# Crystals that contain magnesium: mean nearest-neighbour distance and Young's modulus

Listed: mean nearest-neighbour distance and Young's modulus of 21 crystals that contain magnesium. All values were calculated with PBE in the unnamed plane-wave code.

```
crystal,structure,mean nearest-neighbour distance (Å),Young's modulus (GPa)
MgMnSe2,P-4m2,2.543,41
MgSnN2,R3m,2.065,141
MgZn2Se3,P3m1,2.497,58
Mg2Al3InS8,R-3m,2.460,85
Mg4ZnO5,R-3m,2.128,240
Mg6BiSbAs2,Fmm2,2.758,48
MgZnSe2,P3m1,2.511,52
MgAg2SiS4,Pmn2_1,2.284,47
CaMg2AsN,C2/m,2.255,63
Mg3CdO4,P2/m,2.166,208
Mg2ZnCdS4,Pm,2.425,56
MgAlInS4,Imma,2.480,78
Mg3Te2Se,P3m1,2.703,36
Sr2MgReO6,Fm-3m,2.115,189
Na4MgTe2Cl2,I4/mmm,2.796,33
Mg6TeSe5,P3m1,2.613,40
LaMgBiSb,P4/nmm,3.147,65
Mg4Si3SnN8,R3m,1.835,177
MgHgS2,P4/mmm,2.713,73
MgGeN2,P3m1,1.893,177
MgZnCd2S3O,Pm,2.252,43
```

LaMgBiSb has the largest mean nearest-neighbour distance (3.147 Å) and Mg4Si3SnN8 the smallest mean nearest-neighbour distance (1.835 Å). As a rule, the Young's modulus falls as the mean nearest-neighbour distance rises in this table. An exception is MgHgS2: its mean nearest-neighbour distance is larger than that of MgZnCd2S3O (2.713 Å against 2.252 Å), yet its Young's modulus is higher (73 GPa against 43 GPa).